# Crystals that contain scandium, calculated volume per atom, formation energy, band gap and density

The table lists the volume per atom, formation energy, band gap and density of 9 crystals that contain scandium, calculated with PBEsol in VASP 6.6.1. As a rule, band gaps obtained with PBEsol fall below the measured ones.

| crystal | structure | volume per atom (Å³) | formation energy (eV/atom) | band gap (eV) | density (g/cm³) |
|---|---|---|---|---|---|
| LaSc2S4Br | P4/mmm | 28.60 | −1.885 | 0.68 | 3.171 |
| Sc3V3N8 | P-6 | 14.26 | −1.123 | 0.57 | 3.324 |
| K2ScCuI6 | Fm-3m | 36.07 | −1.205 | 1.55 | 4.365 |
| ScAl2InSb4 | Pmm2 | 31.99 | −0.136 | 0.66 | 4.547 |
| ScTi6V | P-6m2 | 16.84 | 0.099 | 0.00 | 4.723 |
| Sc2CdSe4 | spinel | 24.97 | −1.377 | 0.33 | 4.923 |
| Mg2ScTa | Pmm2 | 20.12 | 0.265 | 0.00 | 5.665 |
| ScPbO3 | cubic perovskite | 13.71 | −2.013 | 0.00 | 7.268 |
| Sc2Hf2Cu3Ag | I4mm | 17.18 | −0.144 | 0.00 | 9.004 |

Where the band gap is larger, the density is mostly lower. K2ScCuI6 departs from this tendency: its band gap is larger than that of LaSc2S4Br (1.55 eV against 0.68 eV), yet its density is higher (4.365 g/cm³ against 3.171 g/cm³).